A table of shear modulus and elastic constant C13 for crystals of space group P4/m

This table gives calculated shear modulus and elastic constant C13 for 17 crystals of space group P4/m. The calculations used PET-OMat-S and were run in UPET.

```
crystal    shear modulus (GPa)  C13 (GPa)
Cs2SnPbI6                    6          9
Al5PtRh4                    78        165
Al5Rh4Ru                   113        115
Al5Rh4Ir                    94        146
Ta2In3                      35         68
HfTi5Ga4                    65         97
Ta2Al3                      78        100
HfTi5Ge4                    85         79
Ga3Mo2                      49        122
Fe5Co4Pd                    51        159
Li2TaSbO6                   98         51
Li2VSbO6                    99         62
Ta2Ga3                      60         94
Mg4GaNi5                    28         91
Li2NbVSe6                    8         49
Li4GaNi5                    36         79
Li2TaNbO6                   97         46
```

Sorting by elastic constant C13 leaves the shear modulus scattered without a visible pattern. The shear modulus is highest for Al5Rh4Ru (113 GPa) and lowest for Cs2SnPbI6 (6 GPa). The 3 crystals that contain oxygen have a mean shear modulus of 98 GPa, the rest one of 56 GPa. Along Ta2Al3 78 GPa, Ta2Ga3 60 GPa, Ta2In3 35 GPa, where only one element changes down its group, the shear modulus drops step by step.